Listed here are 6 sheets that contain tellurium with their ionisation energy, interlayer binding energy, mean nearest-neighbour distance and electron affinity. All values were calculated with rev-vdW-DF2 in VASP.

| crystal | form | ionisation energy (eV) | binding energy of the two layers (J/m²) | mean nearest-neighbour distance (Å) | electron affinity (eV) |
|---|---|---|---|---|---|
| VTe2 | turned 180°, Te over Te | 5.243 | 0.24 | 2.707 | 5.2 |
| MoTe2 | turned 180°, Te over a hollow | 5.106 | 0.31 | 2.730 | 4.0 |
| WTe2 | turned 180°, Te over W | 4.866 | 0.38 | 2.735 | 3.8 |
| SnSb2Te4 | turned 180°, Te over Te | 5.014 | 0.18 | 3.073 | 4.5 |
| SnBiSbTe4 | turned 180°, Te over a deeper Te | 5.011 | 0.33 | 3.096 | 4.5 |
| PbSb2Te4 | parallel, Te over a deeper Te | 4.955 | 0.35 | 3.102 | 4.6 |

- Of all entries, WTe2 has the highest interlayer binding energy (0.38 J/m²) and SnSb2Te4 the lowest (0.18 J/m²).
- Across the table, ionisation energy and interlayer binding energy tend to move in opposite directions: where the ionisation energy is higher, the interlayer binding energy is mostly lower.
- One case against the tendency: VTe2, with a higher ionisation energy than SnSb2Te4 (5.243 eV against 5.014 eV), has an interlayer binding energy of 0.24 J/m², which is higher than the 0.18 J/m² of SnSb2Te4.
- With almost equal ionisation energy, 5.014 eV for SnSb2Te4 and 5.011 eV for SnBiSbTe4, the two differ clearly in interlayer binding energy: 0.18 J/m² against 0.33 J/m².